I used VASP 6.6.1 with PBE to calculate the density of states near the Fermi level, volume per atom and density of 10 crystals of three elements. The table collects the results.

```
crystal	DOS within 0.2 eV of the Fermi level (states/eV per atom)	volume per atom (Å³)	density (g/cm³)
SiSnSe4 (F-43m)	1.809	63.6	2.01
BaLaBi (I4/mmm)	1.255	40.6	6.62
ZnSiBi2 (P3m1)	0.336	32.0	6.64
Si6GePb (P3m1)	0.152	22.9	4.06
AgPtRu4 (P4/mmm)	1.637	18.4	10.63
Ni3SnBi (P-6m2)	0.618	16.8	9.95
CdPd5As (P4/mmm)	0.361	16.6	10.28
PtW3Si5 (Imm2)	0.509	14.2	11.52
Al2CoW (P4/mmm)	0.558	13.5	9.10
Co2SeC (Pmn2_1)	0.693	12.0	7.20
```

In this table the highest density of states near the Fermi level belongs to SiSnSe4, with 1.809 states/eV per atom, and the lowest density of states near the Fermi level to Si6GePb, with 0.152 states/eV per atom. Sorting the crystals by volume per atom does not bring their density of states near the Fermi level into any recognisable order.

Because PBE usually overestimates volumes slightly, the densities given here are likely slightly below measured values.